We calculated mean nearest-neighbour distance, effective hole mass and band gap for 7 crystals that contain magnesium. The method was r2SCAN, and the program was VASP 6.6.1.

| crystal | mean nearest-neighbour distance (Å) | hole mass (mₑ) | band gap (eV) |
|---|---|---|---|
| MgCdHg2SeS3 (Pm) | 2.524 | 0.2 | 0.6 |
| Mg5HgTe3S3 (P3m1) | 2.578 | 0.5 | 0.7 |
| Mg4Hg2SeS5 (P3m1) | 2.486 | 0.3 | 0.7 |
| Mg4Cd3O7 (Imm2) | 2.019 | 1.5 | 1.7 |
| Ca3MgSe4 (Pm-3m) | 2.922 | 0.4 | 1.8 |
| MgZn2O3 (P6_3mc) | 1.972 | 1.1 | 1.9 |
| Mg2SiH2O5 (Imm2) | 1.460 | 6.7 | 5.1 |

On the whole, the mean nearest-neighbour distance drops as the effective hole mass rises. Mg5HgTe3S3 and Mg4Hg2SeS5 go against the tendency. The effective hole mass is larger for Mg5HgTe3S3, at 0.5 mₑ against 0.3 mₑ. Its mean nearest-neighbour distance is still larger, at 2.578 Å against 2.486 Å. For the mean nearest-neighbour distance, Mg2SiH2O5 marks the low end of the table and Ca3MgSe4 the high end. Some of these crystals exist only on paper. Calculations like these cannot show which of them can be made.